Computed values of band gaps for crystals of space group Pmmm

The table lists the band gaps of 6 crystals of space group Pmmm, as calculated with SCAN in GPAW 26.7.0. The geometries used here had been relaxed with PBEsol. No calculation is required for the mean atomic mass, which is determined by the formula.

| crystal | mean atomic mass (u) | band gap (eV) |
|---|---|---|
| FeCoNiPt | 92 | 0.00 |
| ScTaH2 | 57 | 0.00 |
| CsLaSi4 | 64 | 0.00 |
| CsPbIBrCl | 116 | 1.52 |
| BaSrHfPbO6 | 71 | 2.16 |
| CsPbI2Br | 135 | 2.42 |

Where the mean atomic mass is higher, the band gap is, as a rule, larger too. This tendency is not followed by FeCoNiPt and BaSrHfPbO6. Although FeCoNiPt has the higher mean atomic mass (92 u against 71 u), its band gap is smaller (0.00 eV against 2.16 eV). The 3 crystals that contain lead have a mean band gap of 2.03 eV, the others one of 0.00 eV.